Here we collect 9 crystals of the CsCl type and their elastic constant C44, maximum zone-centre phonon frequency without LO shift, bulk modulus and lattice parameter a. Every value was calculated with r2SCAN, using VASP.

| crystal | C44 (GPa) | max. phonon at Γ, no LO shift (cm⁻¹) | bulk modulus (GPa) | a (Å) |
|---|---|---|---|---|
| ThP | 28 | 185.75 | 109.86 | 3.5573 |
| KI | 4 | 77.59 | 14.76 | 4.2926 |
| ScCu | 51 | 191.04 | 95.98 | 3.2427 |
| NbW | 57 | 234.50 | 243.23 | 3.2298 |
| HfPt | 49 | 102.28 | 196.37 | 3.3100 |
| TiCu | 74 | 209.29 | 138.42 | 3.0659 |
| CsI | 7 | 58.28 | 12.25 | 4.6137 |
| ScNi | 50 | 202.38 | 116.92 | 3.1516 |
| TiOs | 126 | 229.74 | 268.03 | 3.0832 |

- In terms of bulk modulus, CsI sits at the low end with 12.25 GPa and TiOs at the high end with 268.03 GPa.
- There is a rough trend that the maximum zone-centre phonon frequency without LO shift is higher where the bulk modulus is higher.
- The trend breaks for HfPt and ScCu. HfPt has a bulk modulus of 196.37 GPa and ScCu one of 95.98 GPa, yet the maximum zone-centre phonon frequency without LO shift is 102.28 cm⁻¹ for HfPt and 191.04 cm⁻¹ for ScCu, so lower for HfPt.